In this round I calculated densities of states near the Fermi level for 7 crystals that contain niobium using SIESTA with AM05, and I list the values here. The starting point was a set of structures relaxed earlier with LDA. The mean atomic mass column is taken from the formulas and not from any of the runs.

```
crystal       structure  mean atomic mass (u)  DOS within 0.2 eV of the Fermi level (states/eV per atom)
Nb4AlN5            R-3m                  46.9                                                      0.383
TaNb4N5            R-3m                  62.3                                                      0.451
ZrNb4N5            R-3m                  53.3                                                      0.460
Nb4CrN5            R-3m                  49.4                                                      0.466
HfNbCr2Al2C2       P3m1                  56.7                                                      0.495
TaNbCr2Al2C2       P3m1                  57.0                                                      0.514
NbCr2Al2MoC2       P3m1                  46.4                                                      0.592
```

The values of density of states near the Fermi level do not follow the mean atomic mass in any obvious way. Averaged over the 3 crystals that contain carbon, the density of states near the Fermi level is 0.534 states/eV per atom. For the rest it is 0.440 states/eV per atom.